# Table of density and formation energy, crystals that contain copper

Calculated values (MACE-MPA-0, MACE 0.3.16) of the density and formation energy are tabulated for 19 crystals that contain copper. The mean atomic mass requires no calculation beyond the formula.

| crystal | density (g/cm³) | mean atomic mass (u) | formation energy (eV/atom) |
|---|---|---|---|
| Cu2Ir (I4/mmm) | 13.6 | 106 | 0.1486 |
| NiCu3Pt2 (P-3m1) | 13.2 | 107 | -0.0629 |
| AlNiCuPt (F-43m) | 10.9 | 86 | -0.4567 |
| Ni2CuSn (P3m1) | 9.3 | 75 | -0.1061 |
| Cu5Pt (R-3m) | 9.1 | 85 | 0.3345 |
| CoNi4Cu (Cm) | 8.9 | 60 | 0.0304 |
| FeCu3 (Fm-3m) | 8.4 | 62 | 0.1895 |
| Ga2Cu3 (R-3m) | 8.1 | 66 | -0.0112 |
| YCu3Bi2O6 (C2/m) | 6.5 | 66 | -1.5035 |
| MgCo2CuN (P4/mmm) | 6.2 | 44 | 0.2016 |
| La2AlCu (P4/mmm) | 5.9 | 92 | -0.2461 |
| CdCu2SnO4 (P4mm) | 5.7 | 53 | -0.7934 |
| La2MgCu (P4/mmm) | 5.5 | 91 | -0.1213 |
| TaCu3Se2S2 (Cmm2) | 5.5 | 74 | -0.5810 |
| Zn2AlCuTe4 (I-42m) | 5.2 | 91 | -0.4301 |
| MgCu5O6 (Cm) | 5.2 | 37 | -0.9107 |
| CuSiO3 (R32) | 5.1 | 28 | -1.7701 |
| Sr2Cu3I2O4 (I4/mmm) | 5.1 | 62 | -1.4506 |
| SrCu2B2O6 (I4/mcm) | 3.9 | 30 | -2.0486 |

Cu2Ir has the highest density (13.6 g/cm³) and SrCu2B2O6 the lowest density (3.9 g/cm³). As a rule, the formation energy rises with the density in this table. AlNiCuPt and MgCo2CuN run against this. AlNiCuPt has the higher density (10.9 g/cm³ against 6.2 g/cm³), but its formation energy, -0.4567 eV/atom, is lower than the 0.2016 eV/atom of MgCo2CuN. The 3 crystals that contain platinum have a mean density of 11.1 g/cm³, the others one of 6.8 g/cm³. Similar density, different formation energy: Zn2AlCuTe4 has 5.2 g/cm³ and -0.4301 eV/atom, CuSiO3 has 5.1 g/cm³ and -1.7701 eV/atom.